## Crystals of space group I4/mmm compared by volume per atom, formation energy and density

Calculated values of volume per atom, formation energy and density are tabulated for 12 crystals of space group I4/mmm. The method is PBE and the program Quantum ESPRESSO. The mean atomic mass is fixed by the formula and is not an output of the calculations.

| crystal | mean atomic mass (u) | volume per atom (Å³) | formation energy (eV/atom) | density (g/cm³) |
|---|---|---|---|---|
| SrMg2 | 45 | 31.92 | -0.0227 | 2.362 |
| SrMnPb2 | 139 | 30.36 | -0.0454 | 7.616 |
| Mg2CdSn2S5 | 56 | 21.59 | -0.7851 | 4.298 |
| LaCu2Ge2 | 82 | 18.39 | -0.5583 | 7.427 |
| SrFe2P2 | 52 | 16.55 | -0.8320 | 5.243 |
| K2MgF4 | 25 | 15.48 | -3.1622 | 2.735 |
| Ba2Sc2CuO6 | 48 | 15.13 | -2.3749 | 5.230 |
| Al2Ru | 52 | 14.01 | -0.6624 | 6.125 |
| WSi2 | 80 | 13.65 | -0.3365 | 9.729 |
| Fe3Pt2 | 112 | 13.49 | -0.1152 | 13.731 |
| Zr2VN3 | 46 | 11.32 | -1.4402 | 6.735 |
| Sc2AlN3 | 26 | 10.64 | -1.5727 | 4.135 |

Fe3Pt2 has the highest density in the table (13.731 g/cm³) and SrMg2 the lowest (2.362 g/cm³). Crystals with a higher density mostly have a higher mean atomic mass as well. Zr2VN3 and Mg2CdSn2S5 go against this: Zr2VN3 has the higher density (6.735 g/cm³ against 4.298 g/cm³), yet its mean atomic mass is lower (46 u against 56 u). Density is mass per volume, and here the volume decides it: 21.59 Å³ per atom in Mg2CdSn2S5 against 11.32 Å³ in Zr2VN3. Hence Mg2CdSn2S5 is less dense despite its heavier atoms. Crystals that contain magnesium (3 of them) have an average density of 3.132 g/cm³, and the others one of 7.330 g/cm³.